This report covers 13 films that contain yttrium. Their work function, density of states near the Fermi level, surface energy and mean nearest-neighbour distance were obtained from PBE calculations carried out in VASP 6.6.1 and are given in the following table.

\begin{tabular}{lrrrrrr}
\hline
crystal & crystal structure & film & work function (eV) & DOS within 0.2 eV of the Fermi level (states/eV per atom) & surface energy (J/m²) & mean nearest-neighbour distance (Å) \\
\hline
YFe2B2(100) & I4/mmm & 5.4 Å & 4.1 & 0.63 & 2.6 & 2.1042 \\
YCo2B2(101) & I4/mmm & 10.0 Å & 4.8 & 0.48 & 2.5 & 2.1349 \\
YRe2(10-10) & P6\_3/mmc & 14.1 Å & 3.2 & 0.76 & 2.0 & 2.7472 \\
YSi(100) & Cmcm & 6.4 Å & 3.7 & 0.98 & 1.6 & 2.6849 \\
YAlNi(10-10) & P-62m & 18.1 Å & 3.0 & 0.83 & 1.5 & 2.6612 \\
Y3Al2(100) & P4\_2/mnm & 4.1 Å & 3.2 & 1.32 & 1.2 & 2.9655 \\
YGa2(11-20) & P6/mmm & 10.6 Å & 4.3 & 0.70 & 1.2 & 2.7203 \\
YCu(110) & CsCl type & 14.8 Å & 3.2 & 0.76 & 1.1 & 2.8939 \\
NdY(11-20) & R-3m & 3.6 Å & 2.8 & 3.53 & 1.0 & 3.5556 \\
YAu(110) & CsCl type & 12.7 Å & 3.3 & 0.73 & 0.9 & 3.0326 \\
YPd2Sb2(100) & P4/nmm & 6.7 Å & 3.9 & 0.40 & 0.7 & 2.7151 \\
YSb(001) & rock salt & 18.6 Å & 4.2 & 0.12 & 0.5 & 3.0700 \\
YBi(001) & rock salt & 19.0 Å & 4.0 & 0.13 & 0.5 & 3.1309 \\
\hline
\end{tabular}

- In general, the larger the work function, the lower the density of states near the Fermi level, with some exceptions.
- YGa2(11-20) and YPd2Sb2(100) form an exception: the larger work function belongs to YGa2(11-20) (4.3 eV, compared with 3.9 eV), whereas its density of states near the Fermi level (0.70 states/eV per atom) is higher than that of YPd2Sb2(100) (0.40 states/eV per atom).
- Another exception concerns YSi(100) and YRe2(10-10). With a work function of 3.7 eV, YSi(100) exceeds YRe2(10-10) (3.2 eV) in this respect, but its density of states near the Fermi level (0.98 states/eV per atom) is higher than that of YRe2(10-10) (0.76 states/eV per atom).
- The highest density of states near the Fermi level in the table belongs to NdY(11-20) (3.53 states/eV per atom), the lowest to YSb(001) (0.12 states/eV per atom).